## Results for crystals of space group Cm: band gap, effective electron mass and lattice parameter a

Calculated values of band gap, effective electron mass and lattice parameter a are given for 7 crystals of space group Cm. All calculations were carried out in VASP at the revTPSS level.

| crystal | band gap (eV) | electron mass (mₑ) | a (Å) |
|---|---|---|---|
| ZrWMoO8 | 2.9 | 0.832 | 9.83 |
| Al5InN6 | 2.5 | 0.261 | 11.68 |
| Y2AlIn3N6 | 0.4 | 0.081 | 14.15 |
| Al2Ga2InAs5 | 1.0 | 0.066 | 13.49 |
| Y2AlGa3N6 | 1.6 | 0.286 | 11.35 |
| Al2Ga2InSb5 | 0.6 | 0.044 | 14.58 |
| ScGaIn2N4 | 0.8 | 0.114 | 12.61 |

The effective electron mass ranges from 0.044 mₑ for Al2Ga2InSb5 to 0.832 mₑ for ZrWMoO8. The effective electron mass and the lattice parameter a largely run in opposite directions: the larger the lattice parameter a, the smaller the effective electron mass in most cases. One deviation is found for Y2AlIn3N6 and Al2Ga2InAs5. The lattice parameter a is 14.15 Å for Y2AlIn3N6 and 13.49 Å for Al2Ga2InAs5, while the effective electron mass is 0.081 mₑ and 0.066 mₑ, so the effective electron mass of Y2AlIn3N6 is larger despite its larger lattice parameter a.